Calculated minimum direct gap and basal-plane phonon-limited hole mobility at 300 K for crystals of space group I4/mmm

The table below gives the minimum direct gap and basal-plane phonon-limited hole mobility at 300 K of 7 crystals of space group I4/mmm, as calculated with r2SCAN in VASP 6.6.1. Mobilities combine HSE06 bands (VASP) with GGA electron–phonon couplings (Quantum ESPRESSO).

<table>
<tr><th>crystal</th><th>minimum direct gap (eV)</th><th>basal-plane phonon-limited hole mobility at 300 K (cm²/(V s))</th></tr>
<tr><td>Hf2N2O</td><td>2.7</td><td>112</td></tr>
<tr><td>Zr2N2O</td><td>2.4</td><td>108</td></tr>
<tr><td>BaMg2P2</td><td>1.6</td><td>24</td></tr>
<tr><td>BaMg2As2</td><td>1.4</td><td>21</td></tr>
<tr><td>InO</td><td>1.1</td><td>8</td></tr>
<tr><td>BaMg2Sb2</td><td>1.0</td><td>11</td></tr>
<tr><td>Si</td><td>0.6</td><td>954</td></tr>
</table>

Within this table, the minimum direct gap gives no clear indication of the basal-plane phonon-limited hole mobility at 300 K. When one element is exchanged for heavier members of the same group, as in BaMg2P2 24 cm²/(V s), BaMg2As2 21 cm²/(V s), BaMg2Sb2 11 cm²/(V s), the basal-plane phonon-limited hole mobility at 300 K falls at each step. The basal-plane phonon-limited hole mobility at 300 K ranges from 8 cm²/(V s) for InO to 954 cm²/(V s) for Si.